Below are 8 crystals of space group P-4m2 that contain oxygen. For each one, the table gives band gap and effective hole mass. The values come from PBE calculations in CP2K.

| crystal | band gap (eV) | hole mass (mₑ) |
|---|---|---|
| Hf4TiSi2SnO16 | 3.5 | 3.900 |
| CaZn5O6 | 1.0 | 1.696 |
| ZrHfGe2O8 | 0.9 | 1.615 |
| Zr2HfSnO8 | 2.3 | 1.460 |
| YNbO4 | 1.6 | 1.409 |
| ZrTa2GeO8 | 0.7 | 1.336 |
| MgZn5O6 | 0.9 | 0.552 |
| Zn5CdO6 | 0.3 | 0.228 |

Sort the crystals by band gap. The effective hole mass then mostly rises along the list. So a larger band gap tends to go with a larger effective hole mass. Zr2HfSnO8 and CaZn5O6 are one exception. The band gap of Zr2HfSnO8 is larger (2.3 eV against 1.0 eV). But its effective hole mass is smaller (1.460 mₑ against 1.696 mₑ).